Calculated gap between filled and empty levels, change in volume per atom and distance to the site's neighbours of tellurium-doped crystals

This table lists the gap between filled and empty levels, change in volume per atom and distance to the site's neighbours of 8 tellurium-doped crystals, which I calculated with PBE+D3(BJ) in VASP.

<table>
<tr><th>crystal</th><th>crystal structure</th><th>defect</th><th>gap between filled and empty levels (eV)</th><th>change in volume (%)</th><th>mean distance to neighbours (Å)</th></tr>
<tr><td>Ga3P3H2</td><td>R3m</td><td>Te-doped, cell of 32 atoms</td><td>0.000</td><td>3.5</td><td>2.6444</td></tr>
<tr><td>GaP</td><td>zinc blende</td><td>Te-doped, cell of 32 atoms</td><td>0.000</td><td>2.4</td><td>2.6568</td></tr>
<tr><td>MoSeS</td><td>C2/m</td><td>Te-doped, cell of 24 atoms</td><td>0.708</td><td>2.6</td><td>2.6911</td></tr>
<tr><td>WMoSe4</td><td>P-6m2</td><td>Te-doped, cell of 24 atoms</td><td>0.759</td><td>1.6</td><td>2.6959</td></tr>
<tr><td>W3MoSe8</td><td>Pmm2</td><td>Te-doped, cell of 24 atoms</td><td>0.776</td><td>1.6</td><td>2.7064</td></tr>
<tr><td>GaInSe2</td><td>R3m</td><td>Te-doped, cell of 28 atoms</td><td>0.322</td><td>1.6</td><td>2.7968</td></tr>
<tr><td>BiI</td><td>C2/m</td><td>Te-doped, cell of 24 atoms</td><td>0.000</td><td>-1.6</td><td>2.9587</td></tr>
<tr><td>LuIO</td><td>P4/nmm</td><td>Te-doped, cell of 24 atoms</td><td>0.000</td><td>-0.7</td><td>3.7546</td></tr>
</table>

Knowing the gap between filled and empty levels of a crystal in this table tells little about its change in volume per atom. For the 3 crystals that contain molybdenum, the gap between filled and empty levels averages 0.748 eV, against 0.064 eV for the remaining ones.